**Calculated mean nearest-neighbour distance, surface energy, density of states near the Fermi level and work function for films with (110) faces**

The numbers below are calculated, not measured: mean nearest-neighbour distance, surface energy, density of states near the Fermi level and work function for 13 films with (110) faces, obtained with PBEsol in VASP 6.6.1.

```
crystal       crystal structure    film  mean nearest-neighbour distance (Å)  surface energy (J/m²)  DOS within 0.2 eV of the Fermi level (states/eV per atom)  work function (eV)
ScBi(110)             rock salt  10.5 Å                                2.928                   1.05                                                      0.397               4.104
YCu(110)              CsCl type   7.3 Å                                2.880                   1.23                                                      0.873               3.244
Ta(110)                     bcc   7.0 Å                                2.784                   2.60                                                      1.260               4.881
YZnPt(110)                 I4mm   7.5 Å                                2.721                   0.96                                                      0.538               3.627
Ti2AlGa(110)               Pmmm   4.6 Å                                2.711                   1.89                                                      1.592               4.398
MgCuSb(110)        half-Heusler   6.5 Å                                2.602                   0.90                                                      0.326               4.311
MnZn(110)             CsCl type   4.2 Å                                2.585                   1.81                                                      1.400               4.472
AlCu(110)                P4/mmm  10.0 Å                                2.556                   1.20                                                      0.290               4.560
CoGe(110)             CsCl type   8.2 Å                                2.410                   0.83                                                      0.824               4.692
Cr2In(110)               I4/mmm  10.6 Å                                2.392                   1.66                                                      0.993               4.677
BeCo(110)             CsCl type   7.3 Å                                2.208                   3.07                                                      1.020               5.074
Ti4CN3(110)              P4/mmm   8.5 Å                                2.033                   1.55                                                      0.369               3.196
TiMoN(110)               I4_1md   7.4 Å                                1.975                   2.98                                                      0.829               3.558
```

The highest density of states near the Fermi level in the table belongs to Ti2AlGa(110) (1.592 states/eV per atom). The lowest belongs to AlCu(110) (0.290 states/eV per atom). On the whole, density of states near the Fermi level and surface energy rise together here. Where the density of states near the Fermi level is higher, the surface energy is usually higher as well. Compare CoGe(110) with AlCu(110). Although CoGe(110) has the higher density of states near the Fermi level, 0.824 states/eV per atom against 0.290 states/eV per atom, its surface energy of 0.83 J/m² is lower than that of AlCu(110), 1.20 J/m². Another exception: Ti2AlGa(110) has a higher density of states near the Fermi level than BeCo(110) (1.592 states/eV per atom against 1.020 states/eV per atom), but its surface energy is lower, 1.89 J/m² compared with 3.07 J/m². CoGe(110) and TiMoN(110) have nearly the same density of states near the Fermi level (0.824 states/eV per atom and 0.829 states/eV per atom), but their surface energy differs clearly: 0.83 J/m² against 2.98 J/m².